**Crystals that contain manganese compared by maximum atomic spin moment and band gap**

This brief covers 13 crystals that contain manganese. For each, it gives maximum atomic spin moment and band gap. The values come from HSE03 calculations run in the unnamed code. All crystal structures come from an earlier relaxation with PBEsol.

\begin{tabular}{lrrr}
\hline
crystal & structure & max. spin moment of an atom (μB) & band gap (eV) \\
\hline
MnSe2 & Pa-3 & 1.15 & 0.0 \\
Sr2MnGeO6 & P-3m1 & 2.61 & 3.7 \\
Mn2Sb2O7 & Fd-3m & 2.64 & 1.0 \\
Lu2Mn2O7 & Fd-3m & 2.67 & 2.6 \\
Y2Mn2O7 & Fd-3m & 2.68 & 2.6 \\
Mn3AgN & P-4m2 & 3.35 & 0.0 \\
Mn3BN3 & P4/mmm & 3.53 & 0.0 \\
MgMnMo2N4 & P-3m1 & 3.75 & 0.0 \\
MnSiN2 & Pna2\_1 & 3.87 & 3.7 \\
LiNbMnO4 & P4\_322 & 4.14 & 3.0 \\
BaMnSb2 & I4/mmm & 4.22 & 0.0 \\
MnCdC2O6 & R-3 & 4.27 & 4.0 \\
MnS & rock salt & 4.36 & 0.0 \\
\hline
\end{tabular}

No clear trend links the maximum atomic spin moment to the band gap here. Compare Sr2MnGeO6 and Mn2Sb2O7. Their maximum atomic spin moments are 2.61 μB and 2.64 μB, nearly equal. Their band gaps are 3.7 eV and 1.0 eV, clearly apart. For maximum atomic spin moment, MnS leads with 4.36 μB. MnSe2 comes last with 1.15 μB.